In this example we consider 6 sheets that contain phosphorus. For each of them the ionisation energy, electron affinity and band gap were calculated at the LDA level using GPAW, and the results are collected in the following table. The crystal structures used here had previously been relaxed with PBEsol.

| crystal | ionisation energy (eV) | electron affinity (eV) | band gap (eV) |
|---|---|---|---|
| Al2PN | 4.83 | 3.83 | 1.003 |
| Al4P3N | 5.35 | 4.20 | 1.143 |
| Al4PN3 | 5.01 | 3.32 | 1.689 |
| AlBP2 | 5.35 | 3.64 | 1.707 |
| SnPHS3 | 5.96 | 3.93 | 2.023 |
| AlP | 5.46 | 3.23 | 2.233 |

Among these crystals, the ionisation energy is highest for SnPHS3 and lowest for Al2PN, with values of 5.96 eV and 4.83 eV respectively. The table suggests a connection between band gap and ionisation energy. Crystals with a larger band gap usually show a higher ionisation energy as well. Not every crystal fits this picture. For Al4PN3 the band gap is 1.689 eV, which is larger than the 1.143 eV of Al4P3N, but for Al4P3N the ionisation energy is 5.35 eV, and that of Al4PN3, 5.01 eV, is lower. The 3 crystals that contain nitrogen have a mean ionisation energy of 5.06 eV, while the others have a mean of 5.59 eV.